# Table of computed elastic constant C33, Debye temperature, Fermi velocity and longitudinal speed of sound for crystals of space group P4/mmm

Below we give the elastic constant C33, Debye temperature, Fermi velocity and longitudinal speed of sound for 12 crystals of space group P4/mmm, as calculated with PBE in VASP.

```json
[
  {"crystal": "Zn2TeSe", "C33 (GPa)": 99.08, "elastic Debye temperature (K)": 249.2, "mean Fermi velocity (×10⁵ m/s)": 5.0, "longitudinal speed of sound (km/s)": 3.92},
  {"crystal": "YPbPO", "C33 (GPa)": 105.33, "elastic Debye temperature (K)": 296.1, "mean Fermi velocity (×10⁵ m/s)": 5.4, "longitudinal speed of sound (km/s)": 4.38},
  {"crystal": "TaCu2Ru", "C33 (GPa)": 236.95, "elastic Debye temperature (K)": 319.6, "mean Fermi velocity (×10⁵ m/s)": 3.5, "longitudinal speed of sound (km/s)": 4.85},
  {"crystal": "InBiN2", "C33 (GPa)": 236.86, "elastic Debye temperature (K)": 365.1, "mean Fermi velocity (×10⁵ m/s)": 6.8, "longitudinal speed of sound (km/s)": 4.88},
  {"crystal": "FeCu3", "C33 (GPa)": 190.98, "elastic Debye temperature (K)": 367.3, "mean Fermi velocity (×10⁵ m/s)": 4.3, "longitudinal speed of sound (km/s)": 5.02},
  {"crystal": "AlGeAsSe", "C33 (GPa)": 179.85, "elastic Debye temperature (K)": 367.7, "mean Fermi velocity (×10⁵ m/s)": 9.4, "longitudinal speed of sound (km/s)": 5.09},
  {"crystal": "TaNi2Ru", "C33 (GPa)": 330.79, "elastic Debye temperature (K)": 419.0, "mean Fermi velocity (×10⁵ m/s)": 2.4, "longitudinal speed of sound (km/s)": 5.54},
  {"crystal": "CdCo2Si", "C33 (GPa)": 222.66, "elastic Debye temperature (K)": 428.2, "mean Fermi velocity (×10⁵ m/s)": 3.2, "longitudinal speed of sound (km/s)": 5.55},
  {"crystal": "Nb2SiN", "C33 (GPa)": 384.01, "elastic Debye temperature (K)": 515.4, "mean Fermi velocity (×10⁵ m/s)": 5.5, "longitudinal speed of sound (km/s)": 6.87},
  {"crystal": "Zr2CN", "C33 (GPa)": 497.55, "elastic Debye temperature (K)": 709.8, "mean Fermi velocity (×10⁵ m/s)": 7.9, "longitudinal speed of sound (km/s)": 8.26},
  {"crystal": "FeSi2", "C33 (GPa)": 454.58, "elastic Debye temperature (K)": 709.8, "mean Fermi velocity (×10⁵ m/s)": 2.3, "longitudinal speed of sound (km/s)": 8.38},
  {"crystal": "Ti2CN", "C33 (GPa)": 546.17, "elastic Debye temperature (K)": 955.8, "mean Fermi velocity (×10⁵ m/s)": 5.9, "longitudinal speed of sound (km/s)": 10.18}
]
```

The table spans Fermi velocity values between 2.3 ×10⁵ m/s, for FeSi2, and 9.4 ×10⁵ m/s, for AlGeAsSe. The Fermi velocity and the Debye temperature show no clear relation in this table. We split the table into the 4 crystals that contain nitrogen and the others. Their mean Fermi velocity is 6.5 ×10⁵ m/s and 4.4 ×10⁵ m/s, respectively.